This table holds calculated minimum optical phonon frequency and band gap for 8 crystals that contain zirconium. The calculations were done in SIESTA at the BLYP level.

```
crystal         structure  min. optical phonon at Γ (cm⁻¹)  band gap (eV)
CaZrP2               R-3m                            120.7           0.00
CaZrSb2              R-3m                             99.7           0.00
ZrMo3N4              P2/m                           −151.3           0.00
ZrSiO4               Cmmm                            147.1           1.33
ZrRuC               P-62m                            107.5           0.00
PbZrO3   cubic perovskite                           −115.0           2.25
ZrO2             P4_2/nmc                             56.0           3.87
MgZrN2               P3m1                            129.8           2.21
```

Knowing the band gap of a crystal in this table tells little about its minimum optical phonon frequency. No crystal in the table exceeds the minimum optical phonon frequency of ZrSiO4, which is 147.1 cm⁻¹, and none falls below that of ZrMo3N4, which is −151.3 cm⁻¹. If the table shows a negative phonon frequency, that frequency is in fact imaginary. The structure is then not stable in this form.